Listed below are 8 crystals that contain indium and their estimated Vickers hardness, longitudinal speed of sound and formation energy, each computed in MACE with MACE-MPA-0.

```
crystal         structure  estimated Vickers hardness (GPa)  longitudinal speed of sound (km/s)  formation energy (eV/atom)
AlInP2              P-4m2                              5.98                                 6.2                      -0.423
Al2Ga3InSb6          P31m                              3.64                                 4.0                      -0.161
AlIn3SbAs2P            Pm                              3.51                                 4.2                      -0.246
Al2GaIn3Sb4As2         Cm                              3.44                                 4.0                      -0.189
In5As4P              Imm2                              3.36                                 4.1                      -0.245
In4SbAs2P             I-4                              3.02                                 3.9                      -0.197
GaIn3Sb4              R3m                              2.82                                 3.5                      -0.118
Al2In5Sb7             R3m                              2.79                                 3.6                      -0.119
```

The lowest formation energy was calculated for AlInP2, -0.423 eV/atom, whereas GaIn3Sb4 reaches the highest formation energy in the set, -0.118 eV/atom. An inverse relation between longitudinal speed of sound and formation energy is observed: a higher longitudinal speed of sound mostly goes with a lower formation energy. A counterexample is Al2Ga3InSb6, whose longitudinal speed of sound (4.0 km/s) is higher than that of In4SbAs2P (3.9 km/s) but whose formation energy (-0.161 eV/atom) is higher than the value for In4SbAs2P (-0.197 eV/atom). Averaged over the 4 crystals that contain phosphorus, the formation energy is -0.278 eV/atom. For the remaining crystals the mean is -0.147 eV/atom.